**Electron affinity and ionisation energy of films that contain germanium**

This table holds 18 films that contain germanium. The electron affinity and ionisation energy shown for each were calculated with LDA in CP2K. All calculations start from structures relaxed with another method, PBEsol.

```
crystal           crystal structure                    film  electron affinity (eV)  ionisation energy (eV)
In2Ge2O7(110)                  C2/m                   5.2 Å                   6.212                   7.712
Si5Ge3C2(100)                  Imm2                   3.5 Å                   4.468                   5.158
MgGeO3(100)                    C2/m                   5.3 Å                   4.971                   6.567
SiGe4(100)                     C2/m        11.5 Å, H-capped                   3.468                   4.416
SiGeSn2(11-20)                  R3m         8.6 Å, H-capped                   3.515                   4.487
ZrGe2O6(10-11)                    –  12 Å, O at the surface                   4.396                   7.371
TiGeO4(010)                    Cmmm                   6.4 Å                   6.555                   8.182
SiGe(110)               zinc blende        15.7 Å, H-capped                   3.395                   4.264
Ge4SnTe3Se2(010)                 Cm                   8.2 Å                   4.260                   4.859
SiGe6C(11-20)                  P3m1                   3.8 Å                   4.146                   4.617
Si2Ge3Sn(010)                  Imm2         6.1 Å, H-capped                   3.183                   4.122
Si2GeN4(010)                 P2_1/m                   4.4 Å                   5.588                   6.271
MgGeN2(11-20)                   R3m                   9.6 Å                   4.415                   5.127
Si2GeC(11-20)                  P3m1                   8.6 Å                   4.567                   4.629
PbGeO3(001)                    C2/m                  13.4 Å                   4.477                   5.720
Si3Ge4C(010)                     Cm                   3.8 Å                   4.481                   4.978
SiGeO4(100)                    Cmmm                  12.1 Å                   5.803                   8.438
ZrGeTe4(110)                 Cmc2_1                  11.5 Å                   4.481                   4.934
```

I see a tendency for ionisation energy and electron affinity to go up together, with some exceptions. There are exceptions, such as ZrGe2O6(10-11) and Si2GeC(11-20): ZrGe2O6(10-11) has the higher ionisation energy (7.371 eV against 4.629 eV), yet its electron affinity is smaller (4.396 eV against 4.567 eV). Of all entries, TiGeO4(010) has the largest electron affinity, at 6.555 eV, and Si2Ge3Sn(010) the smallest, at 3.183 eV. Averaged over the 6 crystals that contain oxygen, the electron affinity is 5.402 eV, against 4.164 eV for the rest.